## Table of calculated ionisation energy and maximum atomic spin moment: films that contain gadolinium

Below are 10 films that contain gadolinium, each with its ionisation energy and maximum atomic spin moment as calculated with PBEsol in VASP.

```
crystal         crystal structure                     film  ionisation energy (eV)  max. spin moment of an atom (μB)
GdN(110)                rock salt                    7.0 Å                    2.17                              6.79
GdGa2InO6(100)                  –  13 Å, Gd at the surface                    5.93                              6.77
KGdO2(11-20)                 R-3m                    3.5 Å                    3.37                              6.76
Gd2SeO2(11-20)              P-3m1                    3.9 Å                    4.77                              6.77
Gd2O3(0001)                 P-3m1                   17.5 Å                    5.85                              6.78
GdScO3(001)                  Pnma                   10.9 Å                    5.58                              6.78
RbGdSe2(11-20)               R-3m                    6.3 Å                    4.01                              6.77
NaGdSeS(11-20)                R3m                    4.1 Å                    5.33                              6.80
GdY2N3(11-20)               P-3m1                    6.9 Å                    2.60                              6.78
LaGdO3(11-20)                P3m1                    3.8 Å                    4.25                              6.77
```

We find no clear link between the maximum atomic spin moment and the ionisation energy in this set. Of all entries, GdGa2InO6(100) reaches the highest ionisation energy (5.93 eV), while GdN(110) shows the lowest (2.17 eV). Among the 6 crystals that contain oxygen, the mean ionisation energy is 4.96 eV, against 3.53 eV for all other entries.